Calculated maximum zone-centre phonon frequency without LO shift, Young's modulus and longitudinal speed of sound of crystals that contain sulfur

UPET 0.3.1 was used with PET-MAD-S 1.6+D3(BJ) to calculate the maximum zone-centre phonon frequency without LO shift, Young's modulus and longitudinal speed of sound of 12 crystals that contain sulfur. The table gives the results.

```
crystal	max. phonon at Γ, no LO shift (cm⁻¹)	Young's modulus (GPa)	longitudinal speed of sound (km/s)
GaCd2CuS4 (I-42m)	334	59.3	4.6
Mg3Te2S (I-4m2)	334	43.0	4.3
Zn7Se2S5 (I-4m2)	340	85.9	5.1
Zn4HgSe2S3 (R3m)	336	70.3	4.3
Cd3Hg2Se2S3 (R3m)	288	36.3	3.4
Cd6SeS5 (P3m1)	303	39.0	4.0
BeCdSeS (R3m)	607	76.2	4.7
Cu2HgSiS4 (I-42m)	497	74.6	4.7
AlCuSeS (Cc)	432	82.1	5.3
GaAsS4 (I-4)	409	42.2	3.9
LiSbS2 (P-3m1)	339	70.8	4.6
Mg2Cd2SeS3 (Pmm2)	362	47.7	4.6
```

BeCdSeS has the highest maximum zone-centre phonon frequency without LO shift in the table, at 607 cm⁻¹. Cd3Hg2Se2S3 has the lowest, at 288 cm⁻¹. In most pairs of crystals, the one with the higher maximum zone-centre phonon frequency without LO shift also has the higher Young's modulus.

Check GaAsS4 and Zn4HgSe2S3 for yourself. GaAsS4 has the higher maximum zone-centre phonon frequency without LO shift (409 cm⁻¹, against 336 cm⁻¹ for Zn4HgSe2S3), yet its Young's modulus (42.2 GPa) is lower than that of Zn4HgSe2S3 (70.3 GPa). Mg3Te2S and Zn7Se2S5 have nearly the same maximum zone-centre phonon frequency without LO shift, 334 cm⁻¹ and 340 cm⁻¹. Their Young's modulus differs clearly, 43.0 GPa against 85.9 GPa.